Change in volume per atom, distance to the site's neighbours and substitution energy across point defects in crystals that contain sodium

SevenNet 0.13.0 calculations with SevenNet-l3i5 give the change in volume per atom, distance to the site's neighbours and substitution energy of the 6 point defects in crystals that contain sodium listed here.

```
crystal	crystal structure	defect	change in volume (%)	mean distance to neighbours (Å)	substitution energy (eV)
K2NaCl3	P-3m1	Se-doped, cell of 24 atoms	2.38	3.236	3.15
Na3P	P6_3/mmc	Ge-doped, cell of 24 atoms	2.30	3.127	1.33
Na3N	P6/mmm	C-doped, cell of 32 atoms	2.05	2.565	2.32
NaBi2	cubic Laves	Sn-doped, cell of 24 atoms	-1.04	3.216	-0.01
NaLiN2O6	R-3	Zn-doped, cell of 40 atoms	-1.39	2.140	1.66
NaTeHO4	P2_1/c	Hg-doped, cell of 28 atoms	-3.16	2.463	2.89
```

The distance to the site's neighbours is largest for Se-doped K2NaCl3, at 3.236 Å, and smallest for Zn-doped NaLiN2O6, at 2.140 Å. Where the change in volume per atom is larger, the distance to the site's neighbours is usually larger too. Ge-doped Na3P and Sn-doped NaBi2 run against this trend. The change in volume per atom of Ge-doped Na3P is larger (2.30 % against −1.04 %), but its distance to the site's neighbours is smaller (3.127 Å against 3.216 Å). Only neutral defects are considered, with atoms exchanged with the pure elements.